## Crystals that contain chlorine: minimum direct gap, mean nearest-neighbour distance and density

Calculations with PBE+D3(BJ), run in Quantum ESPRESSO 7.5, supplied the minimum direct gap, mean nearest-neighbour distance and density of the 13 crystals that contain chlorine collected in the table below. One column stands apart: the mean atomic mass is read off the formula, not obtained from the calculations.

| crystal | minimum direct gap (eV) | mean nearest-neighbour distance (Å) | mean atomic mass (u) | density (g/cm³) |
|---|---|---|---|---|
| CuAuICl (Pmm2) | 0.2 | 2.4885 | 105.7 | 6.8 |
| KSe3Cl (R3m) | 0.9 | 2.6341 | 62.3 | 3.4 |
| SiGeAs2Cl2 (C2) | 1.2 | 2.1789 | 53.6 | 3.0 |
| CdCl2 (fluorite) | 2.4 | 2.8181 | 61.1 | 4.4 |
| NaBiCl4 (C2/m) | 2.8 | 2.7309 | 62.3 | 3.7 |
| BiClO (Pnma) | 3.3 | 2.4442 | 86.8 | 7.4 |
| ZnCl2 (P4_2/nmc) | 3.8 | 2.2888 | 45.4 | 3.1 |
| ZnCl2 (I-42d) | 4.0 | 2.2866 | 45.4 | 3.1 |
| CaCl2 (fluorite) | 4.8 | 2.8822 | 37.0 | 2.5 |
| RbClO3 (R3m) | 5.1 | 1.8221 | 33.8 | 3.1 |
| NaCl (rock salt) | 5.2 | 2.7927 | 29.2 | 2.2 |
| KCl (rock salt) | 5.3 | 3.1219 | 37.3 | 2.0 |
| RbClO4 (F-43m) | 5.3 | 1.7615 | 30.8 | 2.7 |

There is a general trend linking the two properties. Crystals whose mean atomic mass is higher mostly have a minimum direct gap that is smaller. BiClO and SiGeAs2Cl2 go against the tendency: BiClO has the higher mean atomic mass of the two (86.8 u against 53.6 u), while its minimum direct gap is larger (3.3 eV against 1.2 eV).